The table below lists the calculated defect formation energy and gap between filled and empty levels of 7 oxygen vacancies in crystals that contain oxygen. All values were obtained with r2SCAN in GPAW.

\begin{tabular}{lrrrr}
\hline
crystal & crystal structure & defect & defect formation energy (eV) & gap between filled and empty levels (eV) \\
\hline
ZnSb2O4 & P4\_2/mbc & O vacancy (next to 2 Sb and 1 Zn), cell of 27 atoms & 3.8 & 1.44 \\
MgZn2O3 & Cmc2\_1 & O vacancy (next to 3 Mg and 1 Zn), cell of 23 atoms & 5.8 & 1.57 \\
TeO2 & P4\_12\_12 & O vacancy, cell of 23 atoms & 1.1 & 1.88 \\
Mg5ZnO6 & C2/m & O vacancy (next to 4 Mg and 2 Zn), cell of 23 atoms & 6.1 & 2.73 \\
SiGeSn2O8 & C2 & O vacancy (site 3 of 4), cell of 23 atoms & 3.6 & 3.32 \\
SnSiO4 & P2\_1 & O vacancy (site 2 of 4), cell of 23 atoms & 3.7 & 3.46 \\
MgCO3 & R-3c & O vacancy, cell of 39 atoms & 5.3 & 3.83 \\
\hline
\end{tabular}

In this table, the defect formation energy and the gap between filled and empty levels show no clear relation to each other. The mean gap between filled and empty levels is 3.12 eV for the crystals outside the group of 3 that contain zinc, and 1.91 eV within that group. The largest gap between filled and empty levels in the table belongs to the O vacancy in MgCO3, at 3.83 eV, and the smallest to the O vacancy in ZnSb2O4, at 1.44 eV. Each defect is taken as neutral, and its energy is computed for atoms exchanged with the pure elements.